Calculated Young's modulus, volume per atom and transverse speed of sound of crystals that contain titanium

The table below lists the Young's modulus, volume per atom and transverse speed of sound of 8 crystals that contain titanium, as calculated with PET-MAD-S 1.6 in UPET.

```
crystal          Young's modulus (GPa)  volume per atom (Å³)  transverse speed of sound (km/s)
Zr4TiC5 (C2/m)                   382.3                  12.6                              5.06
HfTi2CN2 (Imm2)                  395.3                  10.6                              4.41
Ti3MoN2 (Imm2)                   267.4                  12.3                              4.14
TiNbCN (P-6m2)                   239.9                  12.3                              4.05
TiAlWC (P-3m1)                   273.3                  13.6                              3.70
TiAlWC (R3m)                     231.6                  13.4                              3.33
TiWBi2O8 (C2)                    123.2                  12.8                              2.36
CsTiTlF6 (P3m1)                   32.6                  17.2                              1.53
```

The values of transverse speed of sound are bounded by those of Zr4TiC5 and CsTiTlF6, at 5.06 km/s and 1.53 km/s respectively. On the whole, Young's modulus and transverse speed of sound move in the same direction across the table, although individual crystals depart from this.

One departure from the trend concerns HfTi2CN2 and Zr4TiC5. With a Young's modulus of 395.3 GPa, HfTi2CN2 lies above Zr4TiC5 at 382.3 GPa, but its transverse speed of sound, 4.41 km/s, is lower than that of Zr4TiC5, 5.06 km/s. A distinction can be drawn between the 5 crystals that contain carbon, with a mean transverse speed of sound of 4.11 km/s, and the rest, with 2.68 km/s.